### Band gap on the k-point mesh and maximum atomic spin moment calculated for crystals of space group C2

This memo collects calculated band gap on the k-point mesh and maximum atomic spin moment for 8 crystals of space group C2. The calculations were run with r2SCAN in VASP. Before these calculations, the structures were relaxed with PBE+U. A gap below 0.1 eV counts as zero. The mean atomic mass in the table is not a result of the calculations. It follows directly from the formula.

| crystal | mean atomic mass (u) | gap on the k-point mesh (eV) | max. spin moment of an atom (μB) |
|---|---|---|---|
| Mn11ZnO16 | 33.1 | 1.0 | 4.4 |
| Sr4Mn9O17 | 37.2 | 0.0 | 4.2 |
| Fe5SbO8 | 37.8 | 0.0 | 3.8 |
| Na2CoNiF6 | 27.8 | 1.4 | 2.8 |
| K2CdCoF6 | 36.4 | 0.0 | 2.8 |
| V4Co3O6F6 | 31.1 | 0.3 | 2.7 |
| V2ZnNiO7 | 30.7 | 1.8 | 1.7 |
| Sr3V2ReO9 | 46.3 | 0.0 | 1.5 |

Knowing the maximum atomic spin moment of a crystal in this table says little about its band gap on the k-point mesh. It should be kept in mind that some of these crystals exist only on paper. Calculations like these cannot show whether they can be made.